Band gaps for a set of crystals of space group C2

This table contains 10 crystals of space group C2. Their band gaps were computed with HSE06@PBE in GPAW 26.7.0. The geometries were taken from an earlier relaxation with PBEsol. Unlike the other columns, the mean atomic mass is derived directly from the formula rather than calculated.

```json
[
  {"crystal": "HfSi5Ge6", "mean atomic mass (u)": 62.89, "band gap (eV)": 0.92},
  {"crystal": "Y4TaNb2SbO16", "mean atomic mass (u)": 45.84, "band gap (eV)": 5.18},
  {"crystal": "Li2Ta2SiGeO10", "mean atomic mass (u)": 39.78, "band gap (eV)": 5.76},
  {"crystal": "Ge3SnF8", "mean atomic mass (u)": 40.72, "band gap (eV)": 4.71},
  {"crystal": "AlGaInSbAs2", "mean atomic mass (u)": 80.52, "band gap (eV)": 0.86},
  {"crystal": "CdSi2GeO7", "mean atomic mass (u)": 32.11, "band gap (eV)": 4.91},
  {"crystal": "BaLaBiCl8", "mean atomic mass (u)": 69.89, "band gap (eV)": 4.48},
  {"crystal": "Zn6Te5Se", "mean atomic mass (u)": 92.44, "band gap (eV)": 2.09},
  {"crystal": "Si2Se3S", "mean atomic mass (u)": 54.19, "band gap (eV)": 3.26},
  {"crystal": "Nb2ZnCdS7", "mean atomic mass (u)": 53.46, "band gap (eV)": 1.64}
]
```

- Values of band gap extend from 0.86 eV, calculated for AlGaInSbAs2, up to 5.76 eV, calculated for Li2Ta2SiGeO10.
- In most cases, the mean atomic mass is lower where the band gap is larger.
- The tendency is not followed by BaLaBiCl8 and Nb2ZnCdS7. Although the band gap of BaLaBiCl8 is larger (4.48 eV against 1.64 eV), its mean atomic mass is higher than that of Nb2ZnCdS7 (69.89 u against 53.46 u).
- The 3 crystals that contain oxygen have a mean band gap of 5.28 eV, against 2.57 eV for the remaining ones.